I ran MACE-MPA-0 calculations in MACE for 12 crystals of space group C2/m, and the table gives the resulting density and mean nearest-neighbour distance. The mean atomic mass was derived from the formula rather than from the runs.

| crystal | density (g/cm³) | mean nearest-neighbour distance (Å) | mean atomic mass (u) |
|---|---|---|---|
| Y4PIO4 | 5.127 | 2.39 | 57.7 |
| Ti2Mo3 | 8.039 | 2.70 | 76.7 |
| TaAl | 10.284 | 2.84 | 104.0 |
| K2LaLuS4 | 3.967 | 2.87 | 65.0 |
| Ca4RhIrO8 | 5.378 | 2.09 | 41.7 |
| Si3C2 | 3.037 | 1.90 | 21.7 |
| InCu2 | 8.550 | 2.61 | 80.6 |
| TaNbAl2O8 | 5.918 | 1.96 | 38.0 |
| Pb5Te2Se3 | 7.856 | 3.14 | 152.8 |
| Al4CoCu | 4.719 | 2.58 | 38.4 |
| Co2Ru | 10.021 | 2.53 | 73.0 |
| SrCaCd4Sb4 | 5.782 | 2.99 | 106.4 |

Of all the crystals in the table, Pb5Te2Se3 came out with the largest mean nearest-neighbour distance, 3.14 Å, while Si3C2 came out with the smallest mean nearest-neighbour distance, 1.90 Å. There was a general tendency for a higher mean atomic mass to go with a larger mean nearest-neighbour distance. InCu2 and K2LaLuS4 did not fit this. The mean atomic mass of InCu2 was higher (80.6 u against 65.0 u), but its mean nearest-neighbour distance was smaller, 2.61 Å against 2.87 Å. A close pair in mean atomic mass was TaNbAl2O8 and Al4CoCu, at 38.0 u and 38.4 u. Their mean nearest-neighbour distance was not close at all: 1.96 Å and 2.58 Å.